# Effective hole mass and effective electron mass across crystals that contain antimony

Table below has 6 crystals that contain antimony. Columns: effective hole mass and effective electron mass. All values calculated with PBE+SOC in SIESTA 5.4.2. Note on geometry. Relaxed earlier with PBEsol, a different method.

| crystal | hole mass (mₑ) | electron mass (mₑ) |
|---|---|---|
| Li3Sb (Fm-3m) | 0.239 | 0.35 |
| AlBSbAs (R3m) | 0.216 | 0.33 |
| Ga5InSbAs2P3 (Pm) | 0.112 | 0.06 |
| Na3Sb (Fm-3m) | 0.109 | 0.05 |
| AlGaSbAs (R3m) | 0.104 | 0.10 |
| Ga5InSb2AsP3 (Pm) | 0.084 | 0.05 |

- The effective hole mass of Li3Sb is the largest here, 0.239 mₑ. That of Ga5InSb2AsP3 is the smallest, 0.084 mₑ.
- Trend: larger effective hole mass, larger effective electron mass. It holds for most rows, not all.
- Not all pairs follow. For Ga5InSbAs2P3, effective hole mass is 0.112 mₑ and effective electron mass is 0.06 mₑ. For AlGaSbAs, effective hole mass is 0.104 mₑ and effective electron mass is 0.10 mₑ. So the larger effective hole mass comes with the smaller effective electron mass here.
- Mean effective hole mass for the 3 crystals that contain gallium: 0.100 mₑ. For the rest: 0.188 mₑ.

A calculation like this does not prove a crystal can be made. Some entries here are paper crystals only.